Ionisation energy, electron affinity and minimum direct gap computed for a set of films with (11-20) faces

For this entry we calculated the ionisation energy, electron affinity and minimum direct gap of 7 films with (11-20) faces, using PBE+D4 as implemented in CP2K 2026.2. Keep in mind that the geometries were taken from an LDA relaxation done beforehand.

```
crystal          crystal structure                    film  ionisation energy (eV)  electron affinity (eV)  minimum direct gap (eV)
InN(11-20)                wurtzite                   7.0 Å                   5.309                   4.754                    0.679
AlGaBiAs(11-20)                R3m                  10.5 Å                   4.427                   4.117                    0.364
Al2AsP(11-20)                 P3m1                   9.8 Å                   5.624                   3.918                    1.827
Ga2SbP(11-20)                    –   8 Å, P at the surface                   5.225                   3.865                    1.381
GaSb(11-20)                      –  8 Å, Sb at the surface                   4.684                   3.728                    1.325
Ga2SbAs(11-20)                   –  8 Å, As at the surface                   4.880                   3.643                    1.371
Na2BrCl(11-20)                R-3m                  15.9 Å                   6.032                   1.952                    4.080
```

On the whole, the minimum direct gap goes up as the ionisation energy goes up. Expect some exceptions. Take InN(11-20) (ionisation energy 5.309 eV, minimum direct gap 0.679 eV) and Ga2SbAs(11-20) (ionisation energy 4.880 eV, minimum direct gap 1.371 eV). The first has the higher ionisation energy, but its minimum direct gap is smaller, which goes against the trend. The largest minimum direct gap belongs to Na2BrCl(11-20), with 4.080 eV, and the smallest minimum direct gap to AlGaBiAs(11-20), with 0.364 eV.